Computed surface energy and mean nearest-neighbour distance across films that contain arsenic

Below are 12 films that contain arsenic. For each, the table gives surface energy and mean nearest-neighbour distance, calculated with PET-OMat-S in UPET 0.3.1.

```
crystal	crystal structure	film	surface energy (J/m²)	mean nearest-neighbour distance (Å)
Ga2InAs2P(11-20)	P3m1	6.2 Å	0.524	2.4664
Al2Ga2AsP3(010)	Cm	9.8 Å	0.769	2.3736
Ga3AsP2(100)	Cmc2_1	17.5 Å	0.624	2.3835
CuAsS(001)	Pnma	10.7 Å	0.900	2.2395
AlInAsP(11-20)	R3m	6.2 Å	0.584	2.4486
Al2Ga3As5(11-20)	R3m	4.0 Å	0.497	2.4240
AlGa5As6(010)	Cm	18.3 Å	0.544	2.4767
CsVAs2Te7(100)	C2	15.9 Å	0.179	2.7241
CaAl2InAs(11-20)	P3m1	4.4 Å	0.482	2.6816
Al3Ga2SbAs4(11-20)	R3m	8.2 Å	0.578	2.4845
In3Sb2As(100)	Imm2	4.6 Å	0.313	2.7078
In4As2PN(11-20)	R3m	4.1 Å	0.291	2.4045
```

As a rule, a higher surface energy goes with a smaller mean nearest-neighbour distance. Some crystals may not follow it. One exception is Al3Ga2SbAs4(11-20) compared with In4As2PN(11-20). The surface energy of Al3Ga2SbAs4(11-20) is higher (0.578 J/m² against 0.291 J/m²). Its mean nearest-neighbour distance, 2.4845 Å, is still larger than the 2.4045 Å of In4As2PN(11-20). Surface energy spans from 0.179 J/m² for CsVAs2Te7(100) to 0.900 J/m² for CuAsS(001). So CuAsS(001) has the highest surface energy and CsVAs2Te7(100) the lowest surface energy.